## Table of electronic permittivity, maximum zone-centre phonon frequency without LO shift, minimum optical phonon frequency and density for crystals that contain oxygen

For 6 crystals that contain oxygen, the electronic permittivity, maximum zone-centre phonon frequency without LO shift, minimum optical phonon frequency and density were calculated with PBE using VASP 6.6.1. The values are given below.

| crystal | structure | electronic relative permittivity | max. phonon at Γ, no LO shift (cm⁻¹) | min. optical phonon at Γ (cm⁻¹) | density (g/cm³) |
|---|---|---|---|---|---|
| CaTiO3 | R3m | 5.635 | 614.67 | 38.4 | 3.8 |
| SrTi2PbO6 | Pmm2 | 5.387 | 741.90 | 74.5 | 5.8 |
| Sr2ZrTiO6 | Pmm2 | 4.940 | 735.55 | -164.9 | 5.1 |
| InHO2 | Pmn2_1 | 4.292 | 2416.46 | 100.2 | 5.9 |
| Mg7ZnO8 | P2/m | 3.380 | 644.14 | 126.9 | 3.9 |
| CsReO4 | I4_1/amd | 2.480 | 959.08 | -33.8 | 4.6 |

The highest density in the table is found for InHO2 (5.9 g/cm³), and the lowest density for CaTiO3 (3.8 g/cm³). On the whole, density increases along with maximum zone-centre phonon frequency without LO shift: where the maximum zone-centre phonon frequency without LO shift is higher, the density is usually higher too. A counterexample is given by CsReO4 and SrTi2PbO6. Although CsReO4 has the higher maximum zone-centre phonon frequency without LO shift (959.08 cm⁻¹ against 741.90 cm⁻¹), a lower density is obtained for it (4.6 g/cm³ against 5.8 g/cm³). If a negative frequency is found in the phonon table, it corresponds to an imaginary mode, and the structure is then not stable in this form.